Using SIESTA 5.4.2, PBEsol calculations were carried out for 13 crystals of three elements. The table holds their calculated formation energies. The mean atomic mass column followed directly from each formula and was not calculated.

\begin{tabular}{lrr}
\hline
crystal & mean atomic mass (u) & formation energy (eV/atom) \\
\hline
CaNbO3 (cubic perovskite) & 36.2 & -3.0162 \\
LiTi2O4 (Imm2) & 23.8 & -2.9814 \\
TiNbN2 (I4\_1/amd) & 42.2 & -1.7982 \\
TiMo2N3 (P2/m) & 47.0 & -1.0829 \\
Cd5CuO6 (P31m) & 60.1 & -1.0013 \\
TaNb7C8 (P2/m) & 58.0 & -0.6812 \\
TiCuN2 (P6\_3/mmc) & 34.9 & -0.6186 \\
V3WAs4 (P-3m1) & 79.5 & -0.3193 \\
Ga2Cd3Pt3 (Pmm2) & 132.7 & -0.2157 \\
Al2NiAu (P3m1) & 77.4 & -0.1376 \\
MnNi2Pd (I-4m2) & 69.7 & -0.0288 \\
Au2IO3 (R-3m) & 94.8 & 0.0500 \\
In3Cu4Sn (Pmm2) & 89.7 & 0.0620 \\
\hline
\end{tabular}

The formation energy was highest for In3Cu4Sn, with 0.0620 eV/atom, and lowest for CaNbO3, with -3.0162 eV/atom. Where the formation energy was higher, the mean atomic mass was usually higher too. An exception appeared between TiCuN2 and TiMo2N3. The formation energy was -0.6186 eV/atom for TiCuN2 and -1.0829 eV/atom for TiMo2N3, but the mean atomic mass was 34.9 u and 47.0 u, so the mean atomic mass of TiCuN2 was lower.